We calculated the band gaps of 16 crystals of space group Cm with HSE06@PBE, using GPAW 26.7.0, and collect the results here. The crystal structures were relaxed beforehand with PBE. The mean atomic mass is not a result of the calculations. It follows directly from the formula.

| crystal | mean atomic mass (u) | band gap (eV) |
|---|---|---|
| Mg2SiSnO6 | 29.14 | 4.1 |
| AlGa7N8 | 39.19 | 3.2 |
| AlGa3InN5 | 42.10 | 2.4 |
| ZnCdSn2O6 | 51.12 | 2.4 |
| Al8As7P | 48.21 | 2.1 |
| Al3In3AsP5 | 54.60 | 2.0 |
| Al4SbAs2P | 51.31 | 1.6 |
| Al2SbP | 51.67 | 1.5 |
| AlIn5P6 | 65.58 | 1.5 |
| Cd4TeSe2S | 95.91 | 1.1 |
| Bi2Sb2Te3Se3 | 128.12 | 1.1 |
| Zn2Cd2HgSe5 | 95.10 | 1.1 |
| Zn2Cd3Te2Se2S | 91.32 | 1.1 |
| Mg2Hg3Te4S | 119.28 | 0.9 |
| Si5Ge6Sn | 57.91 | 0.9 |
| Al2Ga3Sb4P | 78.11 | 0.7 |

Crystals with a higher mean atomic mass mostly have a smaller band gap, though the trend is not strict. Compare Bi2Sb2Te3Se3 and Al2Ga3Sb4P. The mean atomic mass is higher for Bi2Sb2Te3Se3 (128.12 u against 78.11 u), but the band gap of Bi2Sb2Te3Se3 is larger (1.1 eV against 0.7 eV), contrary to the trend. The mean band gap is 1.1 eV for the 4 crystals that contain tellurium and 2.0 eV for all others. Of all the crystals listed, Mg2SiSnO6 has the largest band gap (4.1 eV) and Al2Ga3Sb4P the smallest (0.7 eV).